**Calculated effective electron mass and minimum direct gap for crystals that contain strontium**

For 7 crystals that contain strontium, the effective electron mass and minimum direct gap were calculated with TPSS in Quantum ESPRESSO. The results are listed in the table below. Before these calculations, the structures had been relaxed with a different method, r2SCAN. The mean atomic mass is obtained from the formula alone and is not an outcome of the calculations.

```
crystal	structure	mean atomic mass (u)	electron mass (mₑ)	minimum direct gap (eV)
SrTiAl2O6	P4/mmm	28.5	0.9	1.0
SrZrAl2O6	P4/mmm	32.9	0.6	2.5
SrHfAl2O6	P4/mmm	41.6	0.6	2.9
Sr2OF2	Cmmm	45.8	0.6	3.4
SrO	rock salt	51.8	0.5	3.5
SrS	rock salt	59.8	0.4	3.1
Sr4IBr7	Cm	86.4	0.3	4.4
```

Of the crystals listed, SrTiAl2O6 has the largest effective electron mass, 0.9 mₑ, and Sr4IBr7 has the smallest, 0.3 mₑ. Sorted by effective electron mass, the crystals fall roughly into the reverse order by mean atomic mass. A larger effective electron mass usually comes with a lower mean atomic mass. Of the crystals in the table, 3 contain aluminium. Their mean effective electron mass is 0.7 mₑ, against 0.5 mₑ for the remaining crystals. Calculations of this kind do not show whether all of these crystals can be made. Some of them exist only on paper.